# Distance to the site's neighbours, change in volume per atom and substitution energy of point defects in crystals that contain selenium

I ran r2SCAN+D3(BJ) calculations in the unnamed code for 18 point defects in crystals that contain selenium and collected their distance to the site's neighbours, change in volume per atom and substitution energy in the table below.

| crystal | crystal structure | defect | mean distance to neighbours (Å) | change in volume (%) | substitution energy (eV) |
|---|---|---|---|---|---|
| HfPtTe2Se2 | P3m1 | Sb-doped, cell of 24 atoms | 2.63 | −2.334 | 0.41 |
| Mo4TeSe4S3 | Pm | As-doped, cell of 24 atoms | 2.52 | −1.026 | 1.47 |
| Hf2SeS3 | P3m1 | In-doped, cell of 24 atoms | 2.61 | −0.777 | 4.71 |
| TaSe2 | R3m | P-doped, cell of 24 atoms | 2.44 | −0.645 | 0.87 |
| Bi2Se3 | R-3m | Sb-doped, cell of 35 atoms | 3.00 | −0.438 | 1.53 |
| SiSe2 | Ibam | V-doped, cell of 36 atoms | 2.34 | −0.179 | −0.29 |
| InSe | P6_3/mmc | Sc-doped, cell of 32 atoms | 2.66 | −0.105 | −1.38 |
| Bi3Se4 | R-3m | Sn-doped, cell of 28 atoms | 3.04 | −0.067 | −0.58 |
| MoSe2 | P6_3/mmc | Ni-doped, cell of 24 atoms | 2.46 | 0.161 | 3.70 |
| WSeS | P-6m2 | Br-doped, cell of 48 atoms | 2.63 | 0.283 | 1.30 |
| Bi2Sb2Te3Se3 | R3m | Br-doped, cell of 40 atoms | 3.01 | 0.322 | 0.03 |
| Zr2Hf3Se7S3 | P3m1 | Br-doped, cell of 45 atoms | 2.83 | 0.414 | 0.51 |
| PdPt5Se12 | C2/m | Br-doped, cell of 36 atoms | 2.71 | 0.483 | 0.20 |
| HfSeS | P-3m1 | I-doped, cell of 48 atoms | 2.93 | 0.694 | 0.59 |
| AlGa7Se5S3 | P3m1 | In-doped, cell of 48 atoms | 2.54 | 0.864 | 0.10 |
| HfSn2SeS5 | P3m1 | Te-doped, cell of 36 atoms | 2.84 | 1.329 | 0.84 |
| HfSe2 | CdI2 type | I-doped, cell of 27 atoms | 2.96 | 1.661 | 0.61 |
| TaPt3Se4S4 | P3m1 | I-doped, cell of 36 atoms | 2.99 | 2.119 | 0.57 |

No crystal in the table exceeds In-doped Hf2SeS3 in substitution energy (4.71 eV), and none falls below Sc-doped InSe (−1.38 eV). Knowing the distance to the site's neighbours of a crystal in this set tells me little about its substitution energy. Sb-doped HfPtTe2Se2 and In-doped Hf2SeS3 differ little in distance to the site's neighbours (2.63 Å versus 2.61 Å) and clearly in substitution energy (0.41 eV versus 4.71 eV).

The defect energies apply to neutral defects and to atoms exchanged with the pure elements.